Films with (001) faces that contain gold: surface energy, density of states near the Fermi level and work function

This screening covers 11 films with (001) faces that contain gold. For each crystal, the surface energy, density of states near the Fermi level and work function were computed at the PBEsol level using the unnamed plane-wave code.

\begin{tabular}{lrrrrr}
\hline
crystal & crystal structure & film & surface energy (J/m²) & DOS within 0.2 eV of the Fermi level (states/eV per atom) & work function (eV) \\
\hline
InAu3Sb2(001) & I4/mmm & 8.6 Å & 0.318 & 0.38 & 4.634 \\
InAu3BiSb(001) & P2\_1/m & 8.8 Å & 0.470 & 0.40 & 4.403 \\
BeAu(001) & P2\_13 & 7.0 Å & 1.353 & 0.31 & 4.925 \\
AuSn4(001) & Ccce & 9.8 Å & 0.584 & 0.45 & 4.396 \\
AuO(001) & C2/c & 7.7 Å & 1.110 & 0.89 & 5.905 \\
AlAu2(001) & I4/mmm & 8.8 Å & 1.441 & 0.31 & 4.817 \\
AuSnSb(001) & P2\_13 & 10.0 Å & 0.508 & 0.34 & 4.311 \\
Y5AuTe4(001) & I4/m & 9.1 Å & 0.604 & 0.70 & 3.214 \\
AuSn2Sb2(001) & C2/c & 9.8 Å & 0.426 & 0.36 & 4.228 \\
Ta8Au(001) & I4/mmm & 5.1 Å & 2.963 & 1.31 & 3.825 \\
AuSn2(001) & Pbca & 17.7 Å & 0.648 & 0.47 & 4.325 \\
\hline
\end{tabular}

Of all crystals listed, Ta8Au(001) has the highest surface energy (2.963 J/m²). InAu3Sb2(001) has the lowest surface energy (0.318 J/m²). No clear trend links the density of states near the Fermi level to the surface energy here. Splitting the table helps here. The 4 crystals that contain antimony average 0.430 J/m² in surface energy, and the rest average 1.243 J/m².